Values of defect formation energy, maximum shift of a host atom and outward shift of the neighbours for 10 point defects in crystals that contain indium follow. They were calculated with PBEsol in VASP.

| crystal | crystal structure | defect | defect formation energy (eV) | max. shift of a host atom (Å) | mean outward shift of neighbours (Å) |
|---|---|---|---|---|---|
| In2AsP | Pmm2 | In vacancy (site 1 of 6), cell of 23 atoms | 3.804 | 0.4 | −0.3 |
| In4Sb2AsP | R3m | P vacancy, cell of 31 atoms | 1.557 | 1.2 | −0.3 |
| In2Pt | antifluorite | Pt-on-In antisite, cell of 24 atoms | 2.190 | 0.1 | 0.0 |
| Al2GaInN4 | Pm | Al-on-In antisite, cell of 32 atoms | −3.216 | 0.2 | −0.2 |
| AlInSbP | Pmm2 | P vacancy, cell of 31 atoms | 2.515 | 0.8 | −0.3 |
| In2SbP | P3m1 | P-on-Sb antisite, cell of 36 atoms | −0.374 | 0.2 | −0.2 |
| Al2Ga2InN5 | R3m | Ga vacancy (site 2 of 2), cell of 29 atoms | 7.214 | 0.2 | 0.2 |
| In3Sb2As | P3m1 | In vacancy (next to 4 Sb), cell of 23 atoms | 2.152 | 0.6 | −0.5 |
| Ga3InN4 | P3m1 | N vacancy (site 2 of 4), cell of 31 atoms | 3.447 | 0.1 | 0.0 |
| GaIn2Sb3 | P3m1 | Ga-on-In antisite (site 2 of 2), +2% biaxial strain in the (0001) plane, cell of 24 atoms | 0.022 | 0.1 | −0.1 |

The largest outward shift of the neighbours belongs to the Ga vacancy in Al2Ga2InN5, at 0.2 Å. The smallest outward shift of the neighbours belongs to the In vacancy in In3Sb2As, at −0.5 Å. In most cases a crystal with a larger maximum shift of a host atom has a smaller outward shift of the neighbours. Compared with the Ga-on-In antisite in GaIn2Sb3, the Ga vacancy in Al2Ga2InN5 has the larger maximum shift of a host atom (0.2 Å against 0.1 Å), yet its outward shift of the neighbours of 0.2 Å is larger than the −0.1 Å of the Ga-on-In antisite in GaIn2Sb3. For the 3 crystals that contain arsenic, the outward shift of the neighbours averages −0.4 Å. The remaining crystals average −0.1 Å.

The energies given are for neutral defects, taking the pure elements as the source and sink of atoms.